Computed minimum direct gap and effective electron mass: crystals that contain oxygen

The table lists minimum direct gap and effective electron mass for 15 crystals that contain oxygen, calculated with revPBE in GPAW 26.7.0. The geometries come from an earlier PBE relaxation.

```
crystal    structure  minimum direct gap (eV)  electron mass (mₑ)
CdCo4HgO8      F-43m                      0.6               0.813
Sr2ZrPbO6     P4/mmm                      1.1               0.220
Li2NbBiO6         R3                      1.6               0.766
TaNbV2O10         Pm                      1.7               1.344
AlIn3O6           R3                      1.7               0.200
Be3HgO4        I-42m                      1.8               0.299
Mg2WGeO6          R3                      2.0               4.324
ScIn3O6           R3                      2.2               0.269
K2TaNbO6        P4mm                      2.4               0.427
HfGeO4        P2_1/c                      2.4               0.411
SrLaTlWO6      F-43m                      2.5               0.664
RbSrLaWO6      F-43m                      2.6               0.716
ZrTiGe2O6       I4mm                      2.9               0.455
MgHfO3          C2/m                      4.1               0.431
Si2GeO6         C222                      4.7               0.553
```

Here the minimum direct gap and the effective electron mass are not clearly related. Averaged over the 3 crystals that contain tungsten, the effective electron mass is 1.901 mₑ. For the rest it is 0.516 mₑ.

Some of these crystals exist only on paper, and calculations of this kind do not show which can be made.